# Table of maximum shift of a host atom, outward shift of the neighbours, maximum gap near the Fermi level and defect formation energy for point defects in crystals that contain tellurium

In this experiment the maximum shift of a host atom, outward shift of the neighbours, maximum gap near the Fermi level and defect formation energy of 9 point defects in crystals that contain tellurium were computed with optB88-vdW, and CP2K 2026.2 was used for all runs. The table collects the results.

```
crystal,crystal structure,defect,max. shift of a host atom (Å),mean outward shift of neighbours (Å),max. gap near the Fermi level (eV),defect formation energy (eV)
Pb4TeSe3,Cmmm,"Se vacancy (site 2 of 2), cell of 31 atoms",0.15,-0.05,0.25,2.4
Sb2TeSe2,R3m,"Sb vacancy (next to 6 Se), cell of 34 atoms",0.14,0.07,0.45,2.1
BiSb3Te6,R3m,"Sb vacancy (site 2 of 3), cell of 29 atoms",0.16,0.00,0.35,1.9
Sb4Te2Se3S,Cm,"Se vacancy (site 3 of 3), cell of 29 atoms",0.50,-0.12,0.51,1.5
GeSb2Te2Se2,R3m,"Sb vacancy (next to 6 Se), cell of 27 atoms",0.45,0.07,0.33,1.4
GeBi2Te4,R-3m,"Bi-on-Ge antisite, cell of 28 atoms",0.20,0.11,0.50,0.3
BaTe,CsCl type,"Te vacancy, cell of 31 atoms",0.26,0.17,0.82,0.1
WMoTeS3,P3m1,"Mo-on-W antisite, cell of 24 atoms",0.01,0.01,0.26,-0.2
Li3NbTe2S2,Cmm2,"S-on-Te antisite, cell of 32 atoms",0.33,-0.28,1.15,-1.2
```

In the outward shift of the neighbours column, the top value is found for the Te vacancy in BaTe and the bottom value for the S-on-Te antisite in Li3NbTe2S2, 0.17 Å and -0.28 Å respectively. Between the maximum shift of a host atom and the outward shift of the neighbours, no consistent trend can be seen here.

In these calculations the defects carry no charge. The energies assume that atoms are exchanged with the pure elements.